## Basal-plane product of resistivity and mean free path, volume per atom and basal-plane Drude plasma energy of crystals that contain niobium

Each row gives the basal-plane product of resistivity and mean free path, volume per atom and basal-plane Drude plasma energy of one of 15 crystals that contain niobium, as calculated with r2SCAN in the unnamed code.

```
crystal	basal-plane product of resistivity and mean free path (×10⁻¹⁶ Ω m²)	volume per atom (Å³)	basal-plane Drude plasma energy (eV)
NbNiGe (P6_3mc)	79.5	14.5	1.4
NbNi2Rh (P4/mmm)	32.8	12.9	3.0
NbCu (NiAs type)	25.1	16.3	2.9
Nb2WCN2 (P-6m2)	23.2	10.8	2.5
NbMoCN (P3m1)	20.9	10.7	3.6
NbC (NiAs type)	18.0	11.2	4.1
Nb2SiC (P-6m2)	17.3	13.9	3.4
NbVN2 (P3m1)	16.9	11.8	3.1
Hf2NbC2N (P3m1)	13.3	11.8	5.0
HfNbC2 (R-3m)	11.0	11.8	5.7
NbW2 (I4/mmm)	9.1	16.5	7.1
NbAlRh2 (P4/mmm)	8.3	14.4	6.3
Nb2CuRu (I4/mmm)	8.1	15.2	5.8
NbMo3 (P4/mmm)	7.8	16.1	7.7
HfNb2N3 (I4/mmm)	5.6	11.1	9.0
```

The tendency is clear but not strict: a higher basal-plane Drude plasma energy usually means a smaller basal-plane product of resistivity and mean free path. Compare NbNi2Rh with Nb2WCN2: basal-plane Drude plasma energy 3.0 eV against 2.5 eV, basal-plane product of resistivity and mean free path 32.8 ×10⁻¹⁶ Ω m² against 23.2 ×10⁻¹⁶ Ω m². The basal-plane Drude plasma energy of NbNi2Rh is higher, yet its basal-plane product of resistivity and mean free path is larger.

Likewise, NbMoCN and NbVN2 do not follow the trend. Of the two, NbMoCN has the higher basal-plane Drude plasma energy (3.6 eV against 3.1 eV), while its basal-plane product of resistivity and mean free path, 20.9 ×10⁻¹⁶ Ω m², is larger than the 16.9 ×10⁻¹⁶ Ω m² of NbVN2. The highest basal-plane Drude plasma energy in the table belongs to HfNb2N3 (9.0 eV), the lowest to NbNiGe (1.4 eV).